### Elastic constant C11 and Poisson's ratio across crystals that contain gallium

Below are the elastic constant C11 and Poisson's ratio of 7 crystals that contain gallium, all computed with PET-OMat-S using UPET 0.3.1.

| crystal | structure | C11 (GPa) | Poisson's ratio |
|---|---|---|---|
| MnCr3AlGa | P4mm | 265.02 | 0.235 |
| AlGa3InN5 | R3m | 395.61 | 0.252 |
| Ga2TlP3 | I-4m2 | 115.80 | 0.256 |
| Al3GaInP5 | R3m | 139.62 | 0.258 |
| Hf3Ga3Mo2 | P6_3/mcm | 243.83 | 0.287 |
| Ga12W | Im-3 | 77.40 | 0.294 |
| GaAgSe2 | P-4m2 | 76.94 | 0.339 |

The highest Poisson's ratio belongs to GaAgSe2 at 0.339, the lowest Poisson's ratio to MnCr3AlGa at 0.235. A higher Poisson's ratio tends to go with a lower elastic constant C11. Hf3Ga3Mo2 goes against this: its Poisson's ratio is higher than that of Ga2TlP3 (0.287 against 0.256), yet its elastic constant C11 is higher (243.83 GPa against 115.80 GPa).

Whether every one of these crystals can actually be made is not settled by such calculations. Some exist only on paper.